Band gap, volume per atom, Debye temperature and formation energy: crystals of 5 elements

Here are 6 crystals of 5 elements. The band gap, volume per atom, Debye temperature and formation energy in each row come from PBE calculations run in GPAW 26.7.0.

```
crystal,band gap (eV),volume per atom (Å³),elastic Debye temperature (K),formation energy (eV/atom)
CsRbK2I2Br2 (I-4m2),3.8,47.7,120,-1.713
Zn2Cd2Te2SeS (Pmm2),0.5,28.4,208,-0.540
Al3Ga3Bi2SbAs3 (Cm),0.0,27.7,253,-0.191
NaLi2Ga3Se3S3 (P31m),0.9,19.2,285,-0.788
SrZrTiPbO6 (Pmm2),2.4,13.8,355,-2.785
BaSrHfTiO6 (F-43m),2.4,13.6,533,-3.187
```

Without exception, the crystal that ranks higher by Debye temperature ranks lower by volume per atom, so one order is the reverse of the other.